# Point defects in crystals that contain cobalt: maximum atomic spin moment and density of states near the Fermi level

The following table gives calculated values of maximum atomic spin moment and density of states near the Fermi level for 15 point defects in crystals that contain cobalt. All values were obtained with r2SCAN in VASP 6.6.1.

| crystal | crystal structure | defect | max. spin moment of an atom (μB) | DOS within 0.4 eV of the Fermi level (states/eV per atom) |
|---|---|---|---|---|
| CoPdO2 | R-3m | Co-on-Pd antisite, cell of 28 atoms | 2.4 | 0.187 |
| MnCo2Si | Heusler | Sb-doped, cell of 32 atoms | 3.3 | 0.289 |
| CoS2 | Pa-3 | Co vacancy, cell of 23 atoms | 0.8 | 0.303 |
| Fe9Co7 | Pm-3m | 11.1% Mn | 3.2 | 0.391 |
| CrCo2Si | Heusler | Mn-doped, cell of 32 atoms | 3.2 | 0.417 |
| VAlCo2 | Heusler | Co vacancy, cell of 31 atoms | 1.2 | 0.431 |
| Co3Pb2S2 | R-3m | 12.5% Al | 1.5 | 0.450 |
| FeCo | CsCl type | Rh-doped, cell of 32 atoms | 3.1 | 0.487 |
| FeCoB2 | Amm2 | Mn-doped, cell of 24 atoms | 2.5 | 0.536 |
| TiCo | CsCl type | far pair of Fe dopants, cell of 32 atoms | 1.4 | 0.581 |
| Fe2Co3Pt3 | P-4m2 | 25% Cu | 3.3 | 0.609 |
| Fe6CoNi2Pd | P4mm | 8.33% Ga | 3.1 | 0.639 |
| FeCo8Ni3 | P-31m | Co-on-Ni antisite (site 2 of 2), cell of 36 atoms | 2.8 | 0.808 |
| Co3Ni3Pt2 | P4mm | 8.33% Zn | 2.1 | 0.913 |
| Th2Co17 | R-3m | Th vacancy, cell of 37 atoms | 1.9 | 0.942 |

A mean maximum atomic spin moment of 3.0 μB is found for the 6 crystals that contain iron, as against 2.0 μB for the rest of the table. Within this set of crystals, the density of states near the Fermi level does not appear to depend on the maximum atomic spin moment in any systematic way.